# Point defects in crystals that contain nickel: calculated maximum shift of a host atom and defect formation energy

The table lists the maximum shift of a host atom and defect formation energy of 8 point defects in crystals that contain nickel, as calculated with PET-OMat-S in UPET.

\begin{tabular}{lrrrr}
\hline
crystal & crystal structure & defect & max. shift of a host atom (Å) & defect formation energy (eV) \\
\hline
NiPtSi2 & Pmc2\_1 & Pt interstitial, cell of 33 atoms & 2.455 & 0.4 \\
Ni20Sn3B6 & Fm-3m & Ni vacancy (3-fold site), cell of 28 atoms & 0.389 & 1.6 \\
CoNi2RuGe4 & Pm & Co vacancy (site 2 of 2), cell of 31 atoms & 0.119 & 0.9 \\
AlGaNi2 & Heusler & Al-on-Ni antisite, cell of 32 atoms & 0.117 & 1.5 \\
Al2Ni3Cu3 & P-4m2 & Al vacancy, cell of 31 atoms & 0.080 & 2.8 \\
Ni3Sn & P6\_3/mmc & Ni-on-Sn antisite, cell of 24 atoms & 0.078 & 0.7 \\
Al5Ni4Cu & P4/m & Ni vacancy, cell of 29 atoms & 0.074 & 1.0 \\
Th2Ni17 & P6\_3/mmc & Ni vacancy (10-fold site), cell of 37 atoms & 0.069 & 1.3 \\
\hline
\end{tabular}

The defect formation energy does not follow the maximum shift of a host atom in any clear way here. The largest maximum shift of a host atom in the table is found for the Pt interstitial in NiPtSi2 (2.455 Å), the smallest for the Ni vacancy in Th2Ni17 (0.069 Å).

All defects are neutral. Their energies are given for atoms exchanged with the pure elements.